## Results for films that contain oxygen: mean nearest-neighbour distance and minimum direct gap

For 8 films that contain oxygen, mean nearest-neighbour distance and minimum direct gap were calculated with LDA in SIESTA and are given in the table.

```json
[
  {"crystal": "HfSiO4(110)", "crystal structure": "I4_1/amd", "film": "4.7 Å", "mean nearest-neighbour distance (Å)": 1.72, "minimum direct gap (eV)": 4.01},
  {"crystal": "TaVO5(010)", "crystal structure": "P2_1/m", "film": "7.4 Å", "mean nearest-neighbour distance (Å)": 1.77, "minimum direct gap (eV)": 1.71},
  {"crystal": "SrW2O6(010)", "crystal structure": "C2/m", "film": "8.8 Å", "mean nearest-neighbour distance (Å)": 1.91, "minimum direct gap (eV)": 1.63},
  {"crystal": "SnO2(001)", "crystal structure": "rutile", "film": "4.8 Å", "mean nearest-neighbour distance (Å)": 1.98, "minimum direct gap (eV)": 0.51},
  {"crystal": "Zr2SnO6(010)", "crystal structure": "–", "film": "8 Å, Sn at the surface", "mean nearest-neighbour distance (Å)": 2.02, "minimum direct gap (eV)": 1.63},
  {"crystal": "In2O3(0001)", "crystal structure": "R-3c", "film": "4.9 Å", "mean nearest-neighbour distance (Å)": 2.03, "minimum direct gap (eV)": 1.33},
  {"crystal": "K2PdO2(010)", "crystal structure": "Immm", "film": "10.5 Å", "mean nearest-neighbour distance (Å)": 2.20, "minimum direct gap (eV)": 0.58},
  {"crystal": "Bi2SeO2(101)", "crystal structure": "I4/mmm", "film": "11.2 Å", "mean nearest-neighbour distance (Å)": 2.38, "minimum direct gap (eV)": 1.35}
]
```

On the whole, a larger mean nearest-neighbour distance went with a smaller minimum direct gap in this table. Against this tendency, Bi2SeO2(101) had a larger mean nearest-neighbour distance than SnO2(001) (2.38 Å and 1.98 Å) but a larger minimum direct gap (1.35 eV and 0.51 eV).